## Computed substitution energy, change in volume per atom and distance to the site's neighbours for a set of point defects in crystals that contain silicon

For 15 point defects in crystals that contain silicon, the substitution energy, change in volume per atom and distance to the site's neighbours listed here were calculated with MACE-MPA-0+D3(BJ), using MACE.

| crystal | crystal structure | defect | substitution energy (eV) | change in volume (%) | mean distance to neighbours (Å) |
|---|---|---|---|---|---|
| CdCuAgSiTe4 | I-4 | Au-doped, cell of 40 atoms | 0.8 | -0.851 | 2.748 |
| IrSi | P2_13 | Pd-doped, cell of 32 atoms | 0.3 | 0.259 | 2.704 |
| Co8Si7Ge | R3 | Fe-doped, cell of 32 atoms | -0.1 | -0.153 | 2.510 |
| SiGe | R-3m | Ga-doped, cell of 28 atoms | 0.2 | 0.515 | 2.409 |
| ZnSiN2 | R3m | Bi-doped, cell of 28 atoms | 3.1 | 4.566 | 2.246 |
| Al2SiO5 | P-1 | Cd-doped, cell of 32 atoms | 7.1 | 5.631 | 2.177 |
| Si3N4 | P31c | Ce-doped, cell of 28 atoms | 2.7 | 4.608 | 2.149 |
| ZrSiGe2O8 | C2/m | Bi-doped, cell of 48 atoms | 7.4 | 1.131 | 2.149 |
| Hf3Si3N8 | R3 | Ge-doped, cell of 28 atoms | 3.9 | 4.020 | 2.141 |
| Mg2TiSiO6 | R3 | B-doped, cell of 40 atoms | 2.1 | 2.155 | 2.129 |
| SiGe5N8 | Pm | In-doped, cell of 28 atoms | 2.3 | 3.692 | 2.064 |
| Zn2SiO4 | I-42d | In-doped, cell of 28 atoms | 5.8 | 4.771 | 2.049 |
| SiC | P6_3mc | V-doped, cell of 48 atoms | 2.2 | 0.555 | 1.926 |
| Si5GeN8 | Pm | O-doped, cell of 28 atoms | -1.9 | 0.510 | 1.855 |
| Si3Sn2C5 | R3m | B-doped, cell of 30 atoms | 1.9 | -1.892 | 1.818 |

As a rule, the substitution energy tends to be higher where the change in volume per atom is larger. Against this tendency, Ce-doped Si3N4 has a larger change in volume per atom than Bi-doped ZrSiGe2O8 (4.608 % against 1.131 %) but a lower substitution energy (2.7 eV against 7.4 eV).

Among the 4 crystals that contain oxygen, the mean substitution energy is 5.6 eV, compared with 1.4 eV for the remaining ones. Between O-doped Si5GeN8 and Bi-doped ZrSiGe2O8 lies the full spread in substitution energy, from -1.9 eV to 7.4 eV. All defects considered here are neutral, with energies given for atoms exchanged with the pure elements.